For 11 crystals of space group P3m1, I give the density of states near the Fermi level, formation energy and Fermi velocity below. These are calculated values, obtained with PW91 as implemented in VASP 6.6.1. Unlike the other columns, the mean atomic mass follows from the formula alone.

| crystal | DOS within 0.2 eV of the Fermi level (states/eV per atom) | formation energy (eV/atom) | mean Fermi velocity (×10⁵ m/s) | mean atomic mass (u) |
|---|---|---|---|---|
| Ni2AgRh | 1.6 | 0.19 | 2.025 | 82.0 |
| AgRhRu2 | 1.1 | 0.15 | 3.475 | 103.2 |
| VSnPbC | 0.8 | 0.75 | 2.400 | 97.2 |
| TiTaSi | 0.7 | −0.07 | 3.359 | 85.6 |
| TiSnPbC | 0.6 | 0.49 | 2.622 | 96.4 |
| TaSnPbC | 0.6 | 0.70 | 4.531 | 129.7 |
| TaNbSi | 0.5 | −0.04 | 5.259 | 100.6 |
| HfMoPC | 0.5 | −0.51 | 3.115 | 79.4 |
| HfMoCO | 0.4 | −1.03 | 2.306 | 75.6 |
| HfMoCN | 0.4 | −0.65 | 3.486 | 75.1 |
| SiSnPbC | 0.3 | 0.62 | 7.817 | 91.5 |

As a rule, the mean atomic mass is higher where the formation energy is higher, with some exceptions. Compare SiSnPbC with AgRhRu2: SiSnPbC has the higher formation energy (0.62 eV/atom versus 0.15 eV/atom), but a mean atomic mass (91.5 u) that is lower than that of AgRhRu2 (103.2 u). These calculations do not show whether every one of these crystals can be made, and some exist only on paper.